## Change in volume per atom and maximum gap near the Fermi level of zinc-doped crystals

Using LDA as implemented in CP2K, we computed the change in volume per atom and maximum gap near the Fermi level of 17 zinc-doped crystals, and the table shows them side by side.

\begin{tabular}{lrrrr}
\hline
crystal & crystal structure & defect & change in volume (\%) & max. gap near the Fermi level (eV) \\
\hline
Al2BAsP2 & I-4m2 & Zn-doped, cell of 30 atoms & 2.7 & 1.15 \\
BSb & zinc blende & Zn-doped, cell of 54 atoms & 1.7 & 0.56 \\
GaAl3N4 & Pm & Zn-doped, cell of 32 atoms & 0.9 & 3.42 \\
CdSiP2 & I-42d & Zn-doped, cell of 32 atoms & 0.7 & 1.29 \\
Al2SbAs & R3m & Zn-doped, +1.5\% biaxial strain in the (0001) plane, cell of 28 atoms & 0.1 & 0.34 \\
Ga3AlAs4 & Pmm2 & Zn-doped, cell of 32 atoms & -0.3 & 0.77 \\
Al6As5P & Pm & Zn-doped, cell of 24 atoms & -0.3 & 1.29 \\
AlGaAsP & Pmm2 & Zn-doped, cell of 32 atoms & -0.3 & 1.11 \\
Al2Ga3As2P3 & R3m & Zn-doped, cell of 30 atoms & -0.3 & 0.90 \\
AlGa5As2P4 & P3m1 & Zn-doped, cell of 36 atoms & -0.4 & 0.24 \\
Al4Ga4SbAs7 & Pm & Zn-doped, cell of 32 atoms & -0.4 & 0.49 \\
AlGaInP3 & P3m1 & Zn-doped, cell of 36 atoms & -0.5 & 0.93 \\
Cu2HgGeS4 & I-42m & Zn-doped, cell of 32 atoms & -1.7 & 0.21 \\
Al4TeSeS2 & P3m1 & Zn-doped, cell of 32 atoms & -1.8 & 0.73 \\
HgCN2 & P2\_1/c & Zn-doped, cell of 32 atoms & -1.9 & 1.77 \\
CaF2 & fluorite & Zn-doped, cell of 24 atoms & -2.1 & 6.14 \\
GaInN2 & R3m & Zn-doped, cell of 28 atoms & -2.3 & 0.38 \\
\hline
\end{tabular}

Across the table, maximum gaps near the Fermi level run from 0.21 eV for Zn-doped Cu2HgGeS4 to 6.14 eV for Zn-doped CaF2. As far as this table goes, maximum gap near the Fermi level and change in volume per atom appear unrelated.